Using SevenNet 0.13.0 at the SevenNet-0 level, we obtain the distance to the site's neighbours and change in volume per atom of 7 point defects in crystals that contain silicon, listed in the table.

<table>
<tr><th>crystal</th><th>crystal structure</th><th>defect</th><th>mean distance to neighbours (Å)</th><th>change in volume (%)</th></tr>
<tr><td>Zr2SiGe</td><td>P2_1/m</td><td>25% Nb</td><td>2.771</td><td>-3.6</td></tr>
<tr><td>Mo2Si3Ge</td><td>Amm2</td><td>16.7% In</td><td>2.766</td><td>4.8</td></tr>
<tr><td>CoNiPt2Si4</td><td>Pm</td><td>Au-doped, cell of 32 atoms</td><td>2.712</td><td>2.4</td></tr>
<tr><td>Si2Sn</td><td>Cm</td><td>6.25% P</td><td>2.425</td><td>-0.1</td></tr>
<tr><td>Zn2SiSnO6</td><td>R3</td><td>Al-doped, cell of 40 atoms</td><td>1.990</td><td>-1.6</td></tr>
<tr><td>Si3Ge3N8</td><td>R3</td><td>Ga-doped, cell of 28 atoms</td><td>1.946</td><td>2.4</td></tr>
<tr><td>Fe2SiO4</td><td>spinel</td><td>Ge-doped, cell of 28 atoms</td><td>1.795</td><td>1.9</td></tr>
</table>

Zr2SiGe with 25% Nb has the largest distance to the site's neighbours in the table (2.771 Å), and Ge-doped Fe2SiO4 has the smallest distance to the site's neighbours (1.795 Å). The change in volume per atom does not follow the distance to the site's neighbours in any clear way across these crystals.